The following table gives band gaps for 11 crystals of space group R3. The values were obtained with HSE06@PBE, as implemented in GPAW 26.7.0. The structures used here had been relaxed with PBEsol in a previous step. Only the chemical formula is needed for the mean atomic mass, so it is not a result of the calculations.

```
crystal,band gap (eV),mean atomic mass (u)
Y3GaO6,5.98,43.24
LaY3O6,5.92,50.16
Li7SbO6,5.55,19.02
Al3InO6,5.48,29.18
ZrZn2SiO6,5.42,34.61
AlGa2InO6,4.35,37.72
GaIn3C6N12,3.22,29.74
In3AsO6,2.76,51.54
MgZn4CdO6,2.61,41.19
Ge3Sn3N8,1.84,49.01
Al8AsP7,1.61,31.72
```

The band gap does not follow the mean atomic mass in any clear way here. Averaged over the 8 crystals that contain oxygen, the band gap is 4.76 eV, compared with 2.22 eV for the rest.